Calculations with rSCAN in GPAW provided the effective hole mass and band gap of the 7 crystals of space group Cm listed here. The crystal structures were relaxed beforehand with r2SCAN. Only the chemical formula is needed for the mean atomic mass, so it is not a result of the calculations.

```
crystal      mean atomic mass (u)  hole mass (mₑ)  band gap (eV)
Si2Ge3Sn                       65            0.11           0.40
AlGa3Sb2P2                     68            0.18           0.41
Ga4In2As3P3                    69            0.16           0.92
Al6GaAs6N                      50            0.26           1.05
Al6GaAs6P                      51            0.26           1.76
Mg2ZnCdSe4                     68            0.39           1.96
Mg2ZnCdS4                      44            0.53           2.61
```

The effective hole mass and the band gap tend to rise together: a larger effective hole mass usually comes with a larger band gap. AlGa3Sb2P2 does not follow this tendency: its effective hole mass is larger than that of Ga4In2As3P3 (0.18 mₑ compared with 0.16 mₑ), yet its band gap is smaller (0.41 eV compared with 0.92 eV). Among these crystals, the effective hole mass is largest for Mg2ZnCdS4, at 0.53 mₑ, and smallest for Si2Ge3Sn, at 0.11 mₑ.

These calculations do not show whether all of these crystals can be made, and some exist only on paper.